### Computed band gap, mean nearest-neighbour distance and surface energy for films with (001) faces

All values in the table were calculated with revPBE+D3(BJ) in CP2K and give the band gap, mean nearest-neighbour distance and surface energy of 7 films with (001) faces.

| crystal | crystal structure | film | band gap (eV) | mean nearest-neighbour distance (Å) | surface energy (J/m²) |
|---|---|---|---|---|---|
| SnO2(001) | rutile | 9.7 Å | 0.41 | 2.03 | 2.12 |
| Au(001) | fcc | 10.3 Å | 0.00 | 2.88 | 1.96 |
| GaN(001) | rock salt | 8.5 Å | 0.33 | 2.10 | 1.60 |
| CaBi2(001) | Cmcm | 4.5 Å | 0.00 | 3.09 | 0.84 |
| BaGe2Sn(001) | Cmcm | 5.2 Å | 0.00 | 2.95 | 0.72 |
| LaTe(001) | rock salt | 6.4 Å | 0.00 | 3.23 | 0.68 |
| LiBr(001) | rock salt | 10.8 Å | 5.27 | 2.63 | 0.43 |

Crystals with a larger band gap tend to have a smaller mean nearest-neighbour distance. Against this tendency, LiBr(001) has a larger band gap than SnO2(001) (5.27 eV and 0.41 eV) and still a larger mean nearest-neighbour distance (2.63 Å and 2.03 Å).